## Table of films that contain zinc with their band gap, ionisation energy, surface energy and electron affinity

I calculated the band gap, ionisation energy, surface energy and electron affinity for 15 films that contain zinc with PBE, using GPAW 26.7.0, and put the results in the table below.

| crystal | crystal structure | film | band gap (eV) | ionisation energy (eV) | surface energy (J/m²) | electron affinity (eV) |
|---|---|---|---|---|---|---|
| K4ZnP2(11-20) | R-3m | 5.7 Å | 0.536 | 2.098 | 0.238 | 1.562 |
| SrZnPF(100) | P4/nmm | 8.1 Å | 1.299 | 3.868 | 0.668 | 2.569 |
| SrZn2As2(11-20) | P-3m1 | 6.4 Å | 0.537 | 3.885 | 0.565 | 3.347 |
| LiZnSb(10-10) | P6_3mc | 7.7 Å | 0.242 | 3.937 | 0.814 | 3.695 |
| Mg5ZnO6(10-10) | P31m | 5.0 Å | 2.484 | 5.279 | 1.342 | 2.795 |
| ZnCd4Te5(100) | Imm2 | 6.9 Å | 1.498 | 5.293 | 0.228 | 3.795 |
| Zn4CdTe4S(100) | Imm2 | 8.7 Å | 1.778 | 5.409 | 0.319 | 3.631 |
| ZnSiN2(11-20) | R3m | 6.1 Å | 1.409 | 5.635 | 1.035 | 4.226 |
| ZnSe(110) | zinc blende | 10.1 Å | 1.728 | 5.693 | 0.321 | 3.966 |
| Zn4TeSeS2(010) | Cm | 6.1 Å | 2.056 | 5.703 | 0.323 | 3.647 |
| ZnSiP2(11-20) | P3m1 | 3.8 Å | 1.544 | 5.756 | 0.396 | 4.212 |
| MgZnO2(100) | Pmn2_1 | 9.9 Å | 2.090 | 5.771 | 1.105 | 3.681 |
| ZnCd2Se2S(010) | Cm | 8.4 Å | 1.582 | 5.832 | 0.291 | 4.250 |
| ZnCd2S3(100) | I-4m2 | 6.1 Å | 1.792 | 5.859 | 0.400 | 4.067 |
| Zn2CdHgS4(11-20) | P3m1 | 8.0 Å | 1.690 | 6.000 | 0.240 | 4.309 |

The highest ionisation energy here belongs to Zn2CdHgS4(11-20), at 6.000 eV. The lowest ionisation energy belongs to K4ZnP2(11-20), at 2.098 eV. Crystals with a larger electron affinity mostly have a higher ionisation energy as well, though not in every case. ZnSiN2(11-20) doesn't fit that tendency. Its electron affinity is larger than that of MgZnO2(100) (4.226 eV against 3.681 eV), yet its ionisation energy is lower (5.635 eV against 5.771 eV). LiZnSb(10-10) and Zn4TeSeS2(010) are practically tied on electron affinity (3.695 eV vs. 3.647 eV), while the ionisation energy differs clearly (3.937 eV vs. 5.703 eV). Averaged over the 3 crystals that contain phosphorus, the ionisation energy is 3.907 eV, compared with 5.358 eV for the others.